This table covers 7 crystals of space group P-6m2. Its columns give the density and mean nearest-neighbour distance, computed with RPBE+D3 using GPAW.

```
crystal  density (g/cm³)  mean nearest-neighbour distance (Å)
B4PN3                2.2                               1.5798
B4AsN3               2.8                               1.6287
B4SbN3               3.2                               1.7311
AlBPN                2.4                               1.8355
GaBPN                3.4                               1.8769
Cu2TeSe              7.4                               2.6407
InSe                 5.3                               2.6796
```

In the table, InSe has the largest mean nearest-neighbour distance. That value is 2.6796 Å. At the other end sits B4PN3, with 1.5798 Å. Put the density next to the mean nearest-neighbour distance. Where the density is higher, the mean nearest-neighbour distance is mostly larger as well. B4AsN3 and AlBPN break the pattern. The density of B4AsN3 is higher: 2.8 g/cm³ against 2.4 g/cm³. But its mean nearest-neighbour distance is smaller: 1.6287 Å against 1.8355 Å. Now follow one group down the periodic table: B4PN3 1.5798 Å, B4AsN3 1.6287 Å, B4SbN3 1.7311 Å. Only one element changes. The mean nearest-neighbour distance rises at each step.